## Computed Poisson's ratio, Debye temperature and longitudinal speed of sound of crystals of 5 elements

We computed Poisson's ratio, Debye temperature and longitudinal speed of sound with PET-OMat-S in UPET for 9 crystals of 5 elements, and the table gives the results.

```
crystal         structure  Poisson's ratio  elastic Debye temperature (K)  longitudinal speed of sound (km/s)
Sr2Mg3CdBi2Sb2         Cm            0.260                            202                               3.405
ScAlInBP4              Cm            0.260                            418                               5.896
TiTa2Nb2WN6           P-6            0.266                            567                               6.811
YZn2InSi2N6            P1            0.288                            543                               6.945
Al4NiCuRhRu            Pm            0.303                            461                               6.152
NiPdPt2Ir4Si8          Cm            0.310                            371                               5.176
Zn3Cd3TeSe3S2        P31m            0.324                            222                               3.876
Al6Co2NiPtRh2        Imm2            0.381                            341                               5.428
HfTiNbMoO8             P2            0.388                            380                               6.281
```

The highest longitudinal speed of sound in the table belongs to YZn2InSi2N6 (6.945 km/s), the lowest to Sr2Mg3CdBi2Sb2 (3.405 km/s). As a rule, crystals with a higher longitudinal speed of sound here also have a higher Debye temperature, though not every pair follows it. Look at YZn2InSi2N6 and TiTa2Nb2WN6 to see that the rule is not strict: YZn2InSi2N6 has a higher longitudinal speed of sound (6.945 km/s against 6.811 km/s), but a lower Debye temperature (543 K against 567 K).